Below are the density and volume per atom of 7 crystals that contain tellurium. We calculated them with PBE, using VASP. Unlike the other values, the mean atomic mass is simply worked out from the formula.

| crystal | mean atomic mass (u) | density (g/cm³) | volume per atom (Å³) |
|---|---|---|---|
| CdPb3Te2 (P-6m2) | 165 | 7.16 | 38.23 |
| Pb2Te (antifluorite) | 181 | 7.95 | 37.75 |
| MgCd3Te4 (P-43m) | 109 | 5.05 | 35.83 |
| SnTe (Cmcm) | 123 | 6.14 | 33.28 |
| Nb2MoTe6 (P-3m1) | 116 | 6.87 | 28.14 |
| Mg5Te2 (P-3m1) | 54 | 3.22 | 27.72 |
| Sn2TeO2 (P-3m1) | 79 | 6.76 | 19.50 |

Crystals with a larger volume per atom tend to have a higher mean atomic mass as well. The rule is not strict. CdPb3Te2 and Pb2Te break the pattern. With 38.23 Å³ against 37.75 Å³, CdPb3Te2 has the larger volume per atom. Its mean atomic mass of 165 u is lower than the 181 u of Pb2Te.